## Ionisation energy and mean nearest-neighbour distance of films that contain oxygen

This table records the ionisation energy and mean nearest-neighbour distance obtained for 12 films that contain oxygen. All values were calculated with PBE in Quantum ESPRESSO 7.5.

| crystal | crystal structure | film | ionisation energy (eV) | mean nearest-neighbour distance (Å) |
|---|---|---|---|---|
| NaAgO(110) | half-Heusler | 8.1 Å | 3.5 | 2.2223 |
| KBiO3(11-20) | R-3c | 6.0 Å | 5.7 | 2.1949 |
| Y2O3(0001) | R-3c | 10.0 Å | 3.5 | 2.1748 |
| BaSrHf2O6(100) | I-42m | 11.7 Å | 5.7 | 2.1516 |
| ZrHfO4(010) | Pmmn | 5.4 Å | 4.9 | 2.0673 |
| TiO2(001) | – | 7 Å, O at the surface | 6.3 | 1.9373 |
| ScAlO3(001) | C2/m | 17.3 Å | 6.4 | 1.8313 |
| TiSiO4(100) | Cmmm | 9.4 Å | 7.5 | 1.7904 |
| PbSO3(010) | P2_1/m | 8.1 Å | 6.1 | 1.7464 |
| ZrSiO4(001) | I4_1/a | 8.0 Å | 7.4 | 1.7422 |
| SiO2(110) | – | 12 Å, O at the surface | 8.0 | 1.6060 |
| LaBO3(010) | P2_1/m | 5.1 Å | 6.5 | 1.5638 |

Crystals with a higher ionisation energy mostly had a smaller mean nearest-neighbour distance. ScAlO3(001) and PbSO3(010) did not follow this tendency. ScAlO3(001) had the higher ionisation energy of the two (6.4 eV against 6.1 eV), but its mean nearest-neighbour distance of 1.8313 Å was larger than the 1.7464 Å of PbSO3(010). The mean ionisation energy was 7.6 eV for the 3 crystals that contain silicon, and 5.4 eV for the rest.